### Table of mean nearest-neighbour distance, net spin moment per atom and formation energy for crystals of space group Pmm2

The following table holds calculated mean nearest-neighbour distance, net spin moment per atom and formation energy for 6 crystals of space group Pmm2. We run all calculations with PBEsol in GPAW 26.7.0.

| crystal | mean nearest-neighbour distance (Å) | net moment per atom (μB) | formation energy (eV/atom) |
|---|---|---|---|
| Fe3Co4Ni4Pt | 2.472 | 1.4 | -0.07 |
| Mn2FeCu4Pt | 2.565 | 1.3 | 0.06 |
| FeAg3 | 2.733 | 0.7 | 0.29 |
| MnAg3 | 2.814 | 1.0 | 0.23 |
| CaMgMn2Bi4 | 2.979 | 0.0 | -0.06 |
| Mn2FePd4Pt | 2.659 | 1.5 | -0.14 |

In most cases, a larger mean nearest-neighbour distance goes together with a smaller net spin moment per atom. The tendency does not hold for MnAg3 and FeAg3. With 2.814 Å against 2.733 Å, MnAg3 has the larger mean nearest-neighbour distance, yet its net spin moment per atom (1.0 μB) is larger than that of FeAg3 (0.7 μB). Of all crystals in the table, CaMgMn2Bi4 has the largest mean nearest-neighbour distance (2.979 Å) and Fe3Co4Ni4Pt the smallest (2.472 Å).